# Computed mean nearest-neighbour distance and work function for films with (100) faces

The following table summarizes the mean nearest-neighbour distance and work function of 11 films with (100) faces, as calculated with VASP 6.6.1 at the PBEsol level.

| crystal | crystal structure | film | mean nearest-neighbour distance (Å) | work function (eV) |
|---|---|---|---|---|
| P3N5(100) | Imm2 | 6.5 Å | 1.634 | 6.5 |
| Ti3CN2(100) | C2/m | 13.5 Å | 2.057 | 3.7 |
| NiPtSiGe(100) | Pmn2_1 | 3.5 Å | 2.358 | 4.9 |
| Al2NiCu(100) | Imm2 | 5.5 Å | 2.376 | 4.0 |
| ZrVNi4(100) | C2/m | 11.7 Å | 2.462 | 4.8 |
| Hf3TiSi4(100) | – | 14 Å, Ti at the surface | 2.535 | 3.1 |
| NaPd3(100) | I4/mmm | 3.9 Å | 2.628 | 3.4 |
| Cu2AgSn(100) | Pmmn | 4.4 Å | 2.665 | 4.6 |
| TiAl2(100) | Cmmm | 3.9 Å | 2.753 | 4.2 |
| Al2Cd(100) | Immm | 13.0 Å | 2.759 | 4.1 |
| Si2Sn(100) | – | 9 Å, Si at the surface | 2.809 | 4.7 |

No consistent trend linking the work function to the mean nearest-neighbour distance can be identified from the values listed. The work function ranges from 3.1 eV for Hf3TiSi4(100) to 6.5 eV for P3N5(100).